## Data set: substitution energy and distance to the site's neighbours of point defects in crystals that contain lanthanum

This table lists the substitution energy and distance to the site's neighbours of 13 point defects in crystals that contain lanthanum. We calculate all values with HSE06 in the unnamed code.

| crystal | crystal structure | defect | substitution energy (eV) | mean distance to neighbours (Å) |
|---|---|---|---|---|
| La2CuO4 | I4/mmm | Se-doped, cell of 35 atoms | 5.65 | 2.732 |
| Ba2LaTaO6 | R-3 | N-doped, cell of 30 atoms | 5.42 | 2.081 |
| La3SnO3 | C2/m | Se-doped, cell of 28 atoms | 2.90 | 2.898 |
| La3GaO | Pm-3m | N-doped, cell of 35 atoms | 2.52 | 2.485 |
| La2O3 | P-3m1 | Eu-doped, cell of 45 atoms | 1.53 | 2.456 |
| LaCO | C2/m | P-doped, cell of 24 atoms | 1.37 | 1.612 |
| LaNiAuSn2 | Cmme | Bi-doped, cell of 30 atoms | 0.34 | 2.842 |
| La2Zn2SbAsO2 | P4mm | Cd-doped, cell of 32 atoms | 0.34 | 2.866 |
| La2MgZn3Al4 | P-4m2 | Sn-doped, cell of 30 atoms | 0.01 | 2.738 |
| LaVO4 | P2_1/c | Nb-doped, cell of 24 atoms | -0.12 | 1.841 |
| La2GaIn | P4/mmm | Sn-doped, cell of 32 atoms | -0.26 | 3.344 |
| La2BiO2 | I4/mmm | F-doped, cell of 25 atoms | -0.58 | 2.501 |
| BaLa2PdO5 | P4/mbm | Fe-doped, cell of 36 atoms | -1.34 | 1.971 |

The substitution energy varies without any clear dependence on the distance to the site's neighbours. N-doped La3GaO and F-doped La2BiO2 have nearly the same distance to the site's neighbours (2.485 Å and 2.501 Å) but clearly different substitution energies (2.52 eV and -0.58 eV). All defects are neutral. Their energies assume that atoms are exchanged with the pure elements.